## Crystals of space group Cmc2_1, calculated minimum direct gaps

This table holds calculated minimum direct gaps of 8 crystals of space group Cmc2_1. Method: PBE+U, program: SIESTA. Before these calculations, each structure was relaxed with PBEsol. Mean atomic mass is fixed by the formula, so it is not a result of these calculations.

```
crystal   minimum direct gap (eV)  mean atomic mass (u)
ScTaO4                        3.4                 48.32
Si2N2O                        5.2                 20.04
LaTaO4                        3.4                 63.98
Hf2N2O                        3.4                 80.20
TaVO4                         2.7                 49.31
Ge2N2O                        3.0                 37.85
Cs2LiVO4                      4.3                 48.46
Ti2N2O                        2.3                 27.95
```

The minimum direct gap does not follow the mean atomic mass in any clear way here. The minimum direct gap is largest for Si2N2O, at 5.2 eV, and smallest for Ti2N2O, at 2.3 eV. TaVO4 and Cs2LiVO4 match in mean atomic mass (49.31 u against 48.46 u) but not in minimum direct gap (2.7 eV against 4.3 eV).